Comparing change in volume per atom and distance to the site's neighbours among titanium-doped crystals that contain vanadium

For 6 titanium-doped crystals that contain vanadium, we collect here the change in volume per atom and distance to the site's neighbours as calculated with PET-OMAD-S using UPET.

```
crystal   crystal structure                      defect  change in volume (%)  mean distance to neighbours (Å)
NbV2WSi8               Pmmm  Ti-doped, cell of 24 atoms                 1.298                           2.6137
V                       bcc  Ti-doped, cell of 32 atoms                 0.718                           2.6374
HfTaV4                F-43m  Ti-doped, cell of 24 atoms                −0.166                           2.9913
TaVC2                P4/mmm  Ti-doped, cell of 32 atoms                −0.856                           2.1222
TaNbVC3                P3m1  Ti-doped, cell of 24 atoms                −0.873                           2.1761
ZrHfV4                F-43m  Ti-doped, cell of 24 atoms                −1.052                           2.9879
```

Within this table, the change in volume per atom and the distance to the site's neighbours show no clear relation to each other.